Calculated volume per atom, net spin moment per atom and formation energy of crystals that contain zinc

Each row holds one of 9 crystals that contain zinc. The columns give the volume per atom, net spin moment per atom and formation energy, calculated with PBE in VASP.

\begin{tabular}{lrrrr}
\hline
crystal & structure & volume per atom (Å³) & net moment per atom (μB) & formation energy (eV/atom) \\
\hline
Zn3Ga4Ni7 & R3 & 12.41 & 0.000 & -0.30 \\
Mn6Zn2Cu5 & I-42m & 13.05 & 0.000 & 0.17 \\
Ca2ZnNi7P3 & I-4m2 & 13.95 & 0.000 & -0.64 \\
Mn2Zn3Ga2 & Pnma & 14.90 & 0.771 & -0.01 \\
VMnZnAl9 & P-6m2 & 15.82 & 0.145 & -0.03 \\
MnZnCrAl9 & P-6m2 & 15.92 & 0.233 & -0.02 \\
Ca3Mn2Zn2P4 & C2/m & 19.85 & 0.000 & -0.61 \\
MnZnS2 & P3m1 & 21.28 & 1.250 & -0.65 \\
Mn3Zn2CdTe6 & P312 & 25.06 & 1.142 & -0.12 \\
\hline
\end{tabular}

A larger volume per atom tends to go with a larger net spin moment per atom. The rule does not hold for every pair. Ca3Mn2Zn2P4 and Mn2Zn3Ga2 form an exception. The volume per atom of Ca3Mn2Zn2P4 is 19.85 Å³, against 14.90 Å³ for Mn2Zn3Ga2. The net spin moment per atom of Ca3Mn2Zn2P4 is 0.000 μB, which is smaller than the 0.771 μB of Mn2Zn3Ga2. Mn3Zn2CdTe6 has the largest volume per atom, with 25.06 Å³. Zn3Ga4Ni7 has the smallest, with 12.41 Å³.

Some crystals in this list exist only on paper. The calculations do not show whether they can be made.